**Volumes per atom in crystals of two elements from calculations**

I calculated the volumes per atom of 15 crystals of two elements with PBEsol+rVV10. The program used was Quantum ESPRESSO. The results are collected in the table. The mean atomic mass follows from the formula alone. No calculation was needed for it.

<table>
<tr><th>crystal</th><th>structure</th><th>mean atomic mass (u)</th><th>volume per atom (Å³)</th></tr>
<tr><td>MgSe</td><td>zinc blende</td><td>52</td><td>25.5</td></tr>
<tr><td>MgS</td><td>zinc blende</td><td>28</td><td>22.1</td></tr>
<tr><td>PtSe2</td><td>CdI2 type</td><td>118</td><td>18.7</td></tr>
<tr><td>PbO</td><td>P4/nmm</td><td>112</td><td>18.0</td></tr>
<tr><td>TiAs</td><td>NiAs type</td><td>61</td><td>16.8</td></tr>
<tr><td>AgAu</td><td>WC type</td><td>152</td><td>16.2</td></tr>
<tr><td>SnO</td><td>P4/nmm</td><td>67</td><td>16.0</td></tr>
<tr><td>WMo</td><td>Cmmm</td><td>140</td><td>15.3</td></tr>
<tr><td>MoGe2</td><td>I4/mmm</td><td>80</td><td>14.5</td></tr>
<tr><td>PdPt</td><td>R-3m</td><td>151</td><td>14.3</td></tr>
<tr><td>TiNi</td><td>CsCl type</td><td>53</td><td>12.8</td></tr>
<tr><td>CuPd</td><td>R-3m</td><td>85</td><td>12.8</td></tr>
<tr><td>NiPt</td><td>P4/mmm</td><td>127</td><td>12.5</td></tr>
<tr><td>HfC</td><td>rock salt</td><td>95</td><td>12.1</td></tr>
<tr><td>LiF</td><td>rock salt</td><td>13</td><td>7.8</td></tr>
</table>

Of all crystals in the table, MgSe has the largest volume per atom, at 25.5 Å³. LiF has the smallest volume per atom, at 7.8 Å³. I could not find a clear trend between the mean atomic mass and the volume per atom in this table.